### Crystals that contain germanium, with calculated degree of spin polarisation near the Fermi level, density of states near the Fermi level and maximum atomic spin moment

Listed below are 8 crystals that contain germanium with their degree of spin polarisation near the Fermi level, density of states near the Fermi level and maximum atomic spin moment, as calculated with PBE in VASP. Before these calculations, all structures had been relaxed using PBEsol. The mean atomic mass was not a calculated result. It followed directly from the chemical formula.

```
crystal             degree of spin polarisation (%)  DOS within 0.2 eV of the Fermi level (states/eV per atom)  max. spin moment of an atom (μB)  mean atomic mass (u)
TiCoGe (P-62m)                                 8.06                                                       0.80                              0.15                  59.8
Mn3Ge (Cu3Au type)                            59.26                                                       1.07                              1.69                  59.4
Zn2CrGe2 (Imm2)                               26.90                                                       0.33                              1.98                  65.6
CoRuSiGe (P2_1)                               20.79                                                       0.40                              0.76                  65.2
V6AlGe (Pm-3)                                  8.75                                                       1.59                              0.21                  50.7
TiTa2VGe4 (P2/m)                               7.73                                                       0.69                              0.93                  93.9
Pd3Ru3Si2Ge (P-6)                              1.45                                                       0.89                              0.20                  83.5
V6GaGe (Pm-3)                                 14.24                                                       1.55                              0.22                  56.0
```

Crystals with a higher degree of spin polarisation near the Fermi level tended to have a larger maximum atomic spin moment as well. Compared with TiTa2VGe4, V6AlGe had a higher degree of spin polarisation near the Fermi level, 8.75 % against 7.73 %, but a smaller maximum atomic spin moment, 0.21 μB against 0.93 μB, contrary to the tendency. No crystal in the table exceeded Mn3Ge in degree of spin polarisation near the Fermi level, which came to 59.26 %, and none fell below Pd3Ru3Si2Ge, at 1.45 %.

Calculations of this kind did not show whether all of these crystals can be made, and some of them exist only on paper.